Below are the effective electron mass, band gap and effective hole mass of 12 crystals of three elements. All values come from calculations with mTASK in VASP 6.6.1. The structures used here come from an earlier relaxation with HSE06.

| crystal | electron mass (mₑ) | band gap (eV) | hole mass (mₑ) |
|---|---|---|---|
| LiScO2 (R-3m) | 1.5 | 6.0 | 1.23 |
| SnSiO4 (P321) | 0.9 | 4.3 | 1.46 |
| Zn2SiO4 (Cmmm) | 0.3 | 3.6 | 0.81 |
| Hf2CN4 (P-3m1) | 0.8 | 3.4 | 1.61 |
| Ba3SnO4 (Amm2) | 0.9 | 3.2 | 0.72 |
| ScAgO2 (R-3m) | 0.6 | 3.1 | 0.75 |
| TaAgO3 (cubic perovskite) | 0.4 | 3.0 | 1.60 |
| ScAuO2 (R-3m) | 0.6 | 2.8 | 0.42 |
| CdSnO3 (R3c) | 0.2 | 2.4 | 1.99 |
| CdSiP2 (I-42d) | 0.3 | 2.3 | 0.35 |
| Ag2SiTe3 (Cmc2_1) | 0.2 | 1.4 | 0.53 |
| Sc2AlN3 (I4/mmm) | 0.3 | 1.2 | 0.35 |

There is a general trend in the table. When the band gap is larger, the effective electron mass is in most cases larger as well. The trend does not hold for Zn2SiO4 and ScAuO2. Although Zn2SiO4 has the larger band gap, 3.6 eV compared with 2.8 eV, its effective electron mass of 0.3 mₑ is smaller than that of ScAuO2, 0.6 mₑ. No crystal in the table has a band gap above that of LiScO2, which is 6.0 eV, and none has one below that of Sc2AlN3, which is 1.2 eV.